We ran PBE calculations in GPAW on 15 crystals that contain strontium, and the table shows the resulting shear modulus, longitudinal speed of sound, band gap and bulk modulus. With PBE, calculated band gaps tend to come out smaller than the measured values.

| crystal | shear modulus (GPa) | longitudinal speed of sound (km/s) | band gap (eV) | bulk modulus (GPa) |
|---|---|---|---|---|
| Sr2CaO3 (P-3m1) | 58.6 | 6.16 | 3.41 | 90 |
| SrTi2SnO6 (Fm-3m) | 96.6 | 7.49 | 1.54 | 173 |
| SrPbF4 (R-3m) | 26.0 | 4.12 | 4.58 | 66 |
| SrCdPCl (Pmm2) | 9.8 | 3.35 | 0.00 | 32 |
| Sr3CaS4 (Pm-3m) | 33.5 | 5.34 | 2.51 | 51 |
| Sr2AsH (P4/mmm) | 25.0 | 4.21 | 0.00 | 36 |
| SrB6 (Pm-3m) | 110.7 | 9.29 | 0.00 | 148 |
| SrTiO3 (cubic perovskite) | 108.8 | 7.97 | 1.84 | 171 |
| SrGeO3 (cubic perovskite) | 119.1 | 7.29 | 0.00 | 161 |
| SrNbO3 (cubic perovskite) | 84.9 | 7.11 | 0.00 | 174 |
| SrSi2 (CdI2 type) | 33.2 | 5.45 | 0.00 | 55 |
| K5SrCaP3 (I-4m2) | 12.6 | 4.25 | 0.46 | 21 |
| BaSrCl4 (Pmmn) | 12.1 | 3.85 | 5.33 | 32 |
| SrZrTiPbO6 (Pmm2) | 41.6 | 5.00 | 2.39 | 104 |
| Sr4Sb2O (I4/mmm) | 27.8 | 4.10 | 1.03 | 41 |

The highest longitudinal speed of sound in the table belongs to SrB6 (9.29 km/s), and the lowest to SrCdPCl (3.35 km/s). As a rule of thumb for this table, a higher shear modulus goes along with a higher longitudinal speed of sound, though not in every case. The tendency does not hold for Sr4Sb2O and K5SrCaP3. Although the shear modulus of Sr4Sb2O is higher (27.8 GPa against 12.6 GPa), its longitudinal speed of sound is lower than that of K5SrCaP3 (4.10 km/s against 4.25 km/s). SrGeO3 and SrTiO3 also go against the tendency. The shear modulus of SrGeO3 is higher at 119.1 GPa, compared with 108.8 GPa for SrTiO3, but its longitudinal speed of sound is lower, 7.29 km/s against 7.97 km/s.